**Calculated elastic constant C33, elastic constant C13 and elastic constant C44 of crystals of space group P-3m1**

The table lists elastic constant C33, elastic constant C13 and elastic constant C44 for 7 crystals of space group P-3m1. All values were calculated with r2SCAN in the unnamed code. Whether every crystal here can be made is not shown by such calculations. Some exist only on paper.

| crystal | C33 (GPa) | C13 (GPa) | C44 (GPa) |
|---|---|---|---|
| SrCa2F6 | 131.3 | 60.8 | 46.72 |
| AgPdSn2 | 135.5 | 62.7 | 43.07 |
| SiGe5 | 171.5 | 28.1 | 52.88 |
| Ba3ZrSn2O9 | 292.0 | 94.7 | 101.52 |
| Ba3ZrHf2O9 | 296.7 | 104.3 | 114.14 |
| Nb4Si2CN | 339.3 | 184.5 | 187.69 |
| LaGa2N3 | 370.5 | 99.5 | 57.36 |

- The elastic constant C33 ranges from 131.3 GPa for SrCa2F6 to 370.5 GPa for LaGa2N3.
- A higher elastic constant C13 goes with a higher elastic constant C33 in most cases here.
- This does not hold for SrCa2F6 and SiGe5. SrCa2F6 has the higher elastic constant C13 of the two, 60.8 GPa against 28.1 GPa. Its elastic constant C33 of 131.3 GPa is lower than the 171.5 GPa of SiGe5.